# Crystals that contain scandium: minimum optical phonon frequency and birefringence

The minimum optical phonon frequency and birefringence of 13 crystals that contain scandium were computed at the PBE level with Quantum ESPRESSO. The table below collects the results.

```
crystal     structure  min. optical phonon at Γ (cm⁻¹)  birefringence, extraordinary less ordinary index
RbMgScN2        P-4m2                               42                                             -0.35
ScInO3       P6_3/mmc                               68                                             -0.02
Sc2InN3         P-3m1                              112                                             -0.05
ScGaN2           P3m1                              145                                             -0.05
ScAl5N6           R32                              155                                              0.14
ScAl2InN4         I-4                              184                                             -0.06
Sc2CdS4           I-4                               68                                              0.02
Cs2ScAgCl6      Fm-3m                               37                                              0.00
YScInN3          P3m1                               98                                             -0.06
ScF3        ReO3 type                              133                                              0.00
ScAlN2           P3m1                              203                                             -0.01
RbScF4         P4/mbm                              -57                                              0.01
Sc3InN4         Pm-3m                              157                                              0.00
```

In these results, birefringence and minimum optical phonon frequency did not appear to be related in any clear way. The highest minimum optical phonon frequency was found for ScAlN2, at 203 cm⁻¹. The lowest minimum optical phonon frequency belonged to RbScF4, at -57 cm⁻¹.

Imaginary phonon frequencies were listed in the table as negative numbers. Where such a value appeared, the structure was taken to be unstable in this form.